### Crystals of two elements: elastic constant C11 and volume per atom

The table below lists the elastic constant C11 and volume per atom of 7 crystals of two elements, all calculated with LDA in CP2K.

```
crystal    structure  C11 (GPa)  volume per atom (Å³)
VB         rock salt        624                 9.316
SiO2          rutile        447                 7.669
CoSi           P2_13        414                10.299
ZrAs       rock salt        347                19.308
BSb      zinc blende        204                17.451
CaSe       rock salt        131                24.609
GaAs     zinc blende        116                22.205
```

Looking at volume per atom alone, CaSe leads with 24.609 Å³, and SiO2 trails with 7.669 Å³. As a rule, the elastic constant C11 falls as the volume per atom rises in this table. Not every pair fits. With a volume per atom of 9.316 Å³, VB is ahead of SiO2 at 7.669 Å³, but its elastic constant C11 of 624 GPa is higher than the 447 GPa of SiO2. With LDA, calculated volumes tend to be slightly too small, which makes the densities slightly too high.